## A table of electronic permittivity and volume per atom for crystals of space group C2/m

The values in the table are the electronic permittivity and volume per atom of 12 crystals of space group C2/m, each calculated with PBEsol in the unnamed code.

<table>
<tr><th>crystal</th><th>electronic relative permittivity</th><th>volume per atom (Å³)</th></tr>
<tr><td>SrC2</td><td>3.70</td><td>18.71</td></tr>
<tr><td>CaC2</td><td>4.09</td><td>15.64</td></tr>
<tr><td>Sc2Ga2InN5</td><td>9.19</td><td>10.79</td></tr>
<tr><td>Zn2CdC3N6</td><td>4.90</td><td>11.27</td></tr>
<tr><td>YGa4N5</td><td>9.24</td><td>10.48</td></tr>
<tr><td>MgZn4O5</td><td>4.91</td><td>9.63</td></tr>
<tr><td>La2YCu3O6</td><td>5.01</td><td>16.77</td></tr>
<tr><td>MoPb2O5</td><td>4.77</td><td>17.26</td></tr>
<tr><td>Ta2ZnCd3N6</td><td>11.65</td><td>12.11</td></tr>
<tr><td>BaC2</td><td>3.74</td><td>22.51</td></tr>
<tr><td>MgC2</td><td>4.70</td><td>11.88</td></tr>
<tr><td>LaYO3</td><td>4.70</td><td>14.70</td></tr>
</table>

Crystals with a larger volume per atom mostly had a lower electronic permittivity. A counterexample came from La2YCu3O6 and MgC2: with 16.77 Å³ the volume per atom of La2YCu3O6 was larger than the 11.88 Å³ of MgC2, but its electronic permittivity of 5.01 was higher than 4.70.